Below are the distance to the site's neighbours and substitution energy of 6 germanium-doped crystals that contain sulfur. Every value was computed with PBE using GPAW.

| crystal | crystal structure | defect | mean distance to neighbours (Å) | substitution energy (eV) |
|---|---|---|---|---|
| AgGaS2 | I-42d | Ge-doped, cell of 32 atoms | 2.42 | 1.7 |
| Li2Mg3As2S | P4/mmm | Ge-doped, cell of 32 atoms | 2.80 | 1.5 |
| Lu4P2S3 | P-6m2 | Ge-doped, cell of 27 atoms | 3.12 | 1.2 |
| Li3PS4 | Fmm2 | Ge-doped, −0.75% biaxial strain in the (110) plane, cell of 32 atoms | 2.23 | 1.2 |
| Hf3As2S3 | P-62m | Ge-doped, cell of 24 atoms | 2.89 | 1.1 |
| Co3Sn2S2 | R-3m | Ge-doped, cell of 28 atoms | 2.58 | 0.4 |

Set against each other, the substitution energy and the distance to the site's neighbours of these crystals show no clear connection. In this set, Ge-doped Co3Sn2S2 has the lowest substitution energy, at 0.4 eV, and Ge-doped AgGaS2 the highest substitution energy, at 1.7 eV. All defects are taken as neutral, with energies referred to the pure elements for any atoms added or removed.